We run r2SCAN calculations in the unnamed code on 18 crystals of space group P-6m2 that contain nitrogen and collect their mean nearest-neighbour distance and density in the table below. Unlike the other columns, the mean atomic mass follows from the formula rather than from the calculations.

```
crystal	mean nearest-neighbour distance (Å)	density (g/cm³)	mean atomic mass (u)
VMoN2	2.10	7.8	43.7
SrTiN2	2.28	4.3	40.9
Zr3HfNb4N8	2.23	8.6	58.5
NbMoN2	2.19	8.6	54.2
Zr3NbN4	2.25	7.5	52.8
Ta2CN	2.24	14.5	97.0
ZnSiN2	1.91	5.0	30.4
TaV2N3	2.10	9.6	54.1
ScInN2	2.16	5.5	46.9
Ta2NbN3	2.22	12.7	82.8
TiMo2N3	2.15	7.9	47.0
Ti2W3N5	2.15	12.0	71.7
VMo3N4	2.13	8.5	49.4
AlMo4SiN2	2.30	7.8	58.4
NbMo3N4	2.17	8.9	54.6
Ta3W2N5	2.21	15.5	98.1
TaMoN2	2.20	12.1	76.2
Ta2VRu2N5	2.10	11.2	68.5
```

If we scan the density column, Ta3W2N5 comes out on top and SrTiN2 ends up at the bottom. When the density goes up, the mean atomic mass mostly goes up with it. Take TaV2N3 and AlMo4SiN2. The density of TaV2N3 is higher, 9.6 g/cm³ against 7.8 g/cm³, but its mean atomic mass, 54.1 u, is lower than that of AlMo4SiN2, 58.4 u. More room per atom explains it. AlMo4SiN2 has 12.48 Å³ per atom and TaV2N3 has 9.32 Å³. With density equal to mean atomic mass over volume per atom, that is enough to make AlMo4SiN2 less dense, even though its atoms are heavier. We also see it for TiMo2N3 compared with Zr3NbN4: TiMo2N3 has the higher density, 7.9 g/cm³ to 7.5 g/cm³, while its mean atomic mass of 47.0 u is lower than the 52.8 u we get for Zr3NbN4. Zr3NbN4 has the heavier atoms, yet it is the less dense of the two. The reason is that its atoms take up more room, 11.67 Å³ per atom against 9.87 Å³ for TiMo2N3. Density is mean atomic mass over volume per atom, so the extra volume outweighs the extra mass.